Density of states near the Fermi level and formation energy for a set of crystals that contain zirconium

For 11 crystals that contain zirconium, the table gives the density of states near the Fermi level and formation energy as obtained from PBEsol calculations carried out with GPAW 26.7.0. The mean atomic mass is simply obtained from the formula, whereas the other values come from the calculations.

```json
[
  {"crystal": "Zr2HfC3", "structure": "I4/mmm", "DOS within 0.2 eV of the Fermi level (states/eV per atom)": 0.144, "mean atomic mass (u)": 66.16, "formation energy (eV/atom)": -0.9636},
  {"crystal": "ZrTiN2", "structure": "Pmmn", "DOS within 0.2 eV of the Fermi level (states/eV per atom)": 0.374, "mean atomic mass (u)": 41.78, "formation energy (eV/atom)": -1.8867},
  {"crystal": "Zr3Tl", "structure": "Pm-3n", "DOS within 0.2 eV of the Fermi level (states/eV per atom)": 0.961, "mean atomic mass (u)": 119.51, "formation energy (eV/atom)": -0.2124},
  {"crystal": "CaZrPt6B", "structure": "P4mm", "DOS within 0.2 eV of the Fermi level (states/eV per atom)": 0.279, "mean atomic mass (u)": 145.84, "formation energy (eV/atom)": -0.8382},
  {"crystal": "Zr3Ta2Al", "structure": "R32", "DOS within 0.2 eV of the Fermi level (states/eV per atom)": 1.078, "mean atomic mass (u)": 110.43, "formation energy (eV/atom)": 0.0375},
  {"crystal": "ZrSi2SnC2", "structure": "P3m1", "DOS within 0.2 eV of the Fermi level (states/eV per atom)": 0.561, "mean atomic mass (u)": 48.35, "formation energy (eV/atom)": 0.2905},
  {"crystal": "ZrTaCl6", "structure": "Fm-3m", "DOS within 0.2 eV of the Fermi level (states/eV per atom)": 0.521, "mean atomic mass (u)": 60.61, "formation energy (eV/atom)": -1.3572},
  {"crystal": "ZrRu", "structure": "CsCl type", "DOS within 0.2 eV of the Fermi level (states/eV per atom)": 0.310, "mean atomic mass (u)": 96.15, "formation energy (eV/atom)": -0.6412},
  {"crystal": "Zr2CuAgSi4", "structure": "P-4m2", "DOS within 0.2 eV of the Fermi level (states/eV per atom)": 0.397, "mean atomic mass (u)": 58.28, "formation energy (eV/atom)": -0.5219},
  {"crystal": "ZrWSi2", "structure": "Pmmm", "DOS within 0.2 eV of the Fermi level (states/eV per atom)": 0.554, "mean atomic mass (u)": 82.81, "formation energy (eV/atom)": -0.2217},
  {"crystal": "ZrPd3Si3Ge", "structure": "Pm", "DOS within 0.2 eV of the Fermi level (states/eV per atom)": 0.383, "mean atomic mass (u)": 70.92, "formation energy (eV/atom)": -0.5273}
]
```

There is a general tendency in the table for the density of states near the Fermi level to be higher when the formation energy is higher. ZrRu and ZrTaCl6 go against this trend. ZrRu has the higher formation energy of the two (−0.6412 eV/atom against −1.3572 eV/atom), yet its density of states near the Fermi level, 0.310 states/eV per atom, is lower than that of ZrTaCl6, 0.521 states/eV per atom. A further exception is found for Zr2HfC3 and ZrTiN2. The formation energy of Zr2HfC3 is higher (−0.9636 eV/atom against −1.8867 eV/atom), yet its density of states near the Fermi level is lower (0.144 states/eV per atom against 0.374 states/eV per atom). Of the crystals listed, Zr3Ta2Al has the highest density of states near the Fermi level, 1.078 states/eV per atom, and Zr2HfC3 the lowest, 0.144 states/eV per atom.